# Crystals of space group Cm: Poisson's ratios

The data cover 13 crystals of space group Cm. Their Poisson's ratios were computed in UPET at the PET-OMat-S+D3(BJ) level. The mean atomic mass follows directly from the formula of each crystal.

```
crystal      mean atomic mass (u)  Poisson's ratio
Bi3SbTe5Se                 146.57           0.2862
GeSnBi4Te8                 146.29           0.3218
WMoTe4                     131.70           0.2241
BiSb3Te4Se2                124.26           0.2490
GaIn2Se3                    89.38           0.2661
Zn3HgSe4                    89.08           0.3311
Ga2TeSe                     86.50           0.2408
Zn4Te3S                     84.55           0.3095
Mo2TeS3                     69.28           0.2529
Mg4Te3S                     64.01           0.3635
WMo3S8                      60.68           0.2399
SbPN2Cl4                    40.32           0.2137
Ti3VO8                      26.88           0.3514
```

- Among these crystals, the Poisson's ratio is highest for Mg4Te3S (0.3635). It is lowest for SbPN2Cl4 (0.2137).
- No clear link between the mean atomic mass and the Poisson's ratio appears in these data.
- GaIn2Se3 and Zn3HgSe4 have nearly the same mean atomic mass, at 89.38 u and 89.08 u. Their values of the Poisson's ratio differ clearly, at 0.2661 and 0.3311.
- For the 3 crystals that contain molybdenum, the Poisson's ratio averages 0.2390. For all others it averages 0.2933.